# Results for crystals of space group I4/mmm: lattice parameter a and minimum direct gap

The following 8 crystals of space group I4/mmm were calculated with SCAN in VASP. The table gives their lattice parameter a and minimum direct gap.

| crystal | a (Å) | minimum direct gap (eV) |
|---|---|---|
| Sr4Sb2O | 4.9826 | 1.43 |
| Ba2TiO4 | 4.0164 | 2.35 |
| BaO2 | 3.8052 | 2.78 |
| BaTa2Bi2O9 | 3.9276 | 2.80 |
| Ba2ZrO4 | 4.1977 | 3.78 |
| Sr2SnO4 | 4.0548 | 3.87 |
| Ba2HfO4 | 4.1488 | 3.98 |
| Sr2HfO4 | 4.0645 | 4.36 |

The minimum direct gap ranges from 1.43 eV for Sr4Sb2O to 4.36 eV for Sr2HfO4. The data give no clear connection between lattice parameter a and minimum direct gap. Despite a similar lattice parameter a of 4.0164 Å for Ba2TiO4 and 4.0548 Å for Sr2SnO4, the two differ in minimum direct gap: 2.35 eV against 3.87 eV.